## Table of minimum direct gaps for crystals that contain cadmium

This table gives the minimum direct gaps of 10 crystals that contain cadmium. The values are results of calculations with r2SCAN+rVV10 in VASP. The geometries were not relaxed with the same method. They had been relaxed with PBEsol in advance. Unlike the other columns, the mean atomic mass requires no calculation. The formula determines it.

```
crystal	structure	mean atomic mass (u)	minimum direct gap (eV)
CdSO4	Pmn2_1	34.74	4.232
Cd2PbS3	Cc	88.03	2.315
CdZnS2	R3m	60.48	1.830
SrCd2P2	P-3m1	74.88	1.316
CdAs2	I4_122	87.42	1.130
CdSe	wurtzite	95.69	1.091
Cd4HgS5	R3m	81.05	0.963
CdTe	P3_121	120.00	0.765
Cd2TeSe	R3m	107.85	0.641
HgCdTe2	P3m1	142.05	0.197
```

The mean atomic mass and the minimum direct gap tend to move in opposite directions. Where the mean atomic mass is higher, the minimum direct gap is mostly smaller. Compare Cd2PbS3 and SrCd2P2. The mean atomic mass of Cd2PbS3 is higher, at 88.03 u against 74.88 u. Yet its minimum direct gap is larger: 2.315 eV against 1.316 eV.